## Computed minimum direct gap, effective hole mass and effective electron mass of selected sheets that contain selenium

The table lists the minimum direct gap, effective hole mass and effective electron mass of 7 sheets that contain selenium, calculated with PBE in GPAW 26.7.0. All structures used here had first been relaxed with PBE+D3(BJ).

| crystal | form | minimum direct gap (eV) | hole mass (mₑ) | electron mass (mₑ) |
|---|---|---|---|---|
| GeSn2Se6 | single layer | 0.841 | 0.33 | 0.31 |
| Ga2SeS | single layer | 2.375 | 2.94 | 0.20 |
| Ga2InSe2S | 2 layers | 1.484 | 4.00 | 0.17 |
| InSe | 2 layers | 1.161 | 2.21 | 0.16 |
| Ga2TeSe | 3 layers | 0.663 | 1.19 | 0.14 |
| Sb4Te3Se3 | 2 layers | 0.449 | 0.30 | 0.11 |
| Bi2Te2Se | 2 layers | 0.547 | 0.25 | 0.08 |

The effective electron mass of GeSn2Se6, 0.31 mₑ, is the largest value in the table, and that of Bi2Te2Se, 0.08 mₑ, is the smallest. As a tendency, the effective electron mass increases with the minimum direct gap, so crystals with a larger minimum direct gap mostly show a larger effective electron mass. Ga2InSe2S and GeSn2Se6 break the pattern. The minimum direct gap is 1.484 eV for Ga2InSe2S and 0.841 eV for GeSn2Se6, yet the effective electron mass of Ga2InSe2S, 0.17 mₑ, is smaller than the 0.31 mₑ of GeSn2Se6. Grouping the crystals shows that the 3 which contain tellurium reach a mean effective electron mass of 0.11 mₑ, against 0.21 mₑ for the others.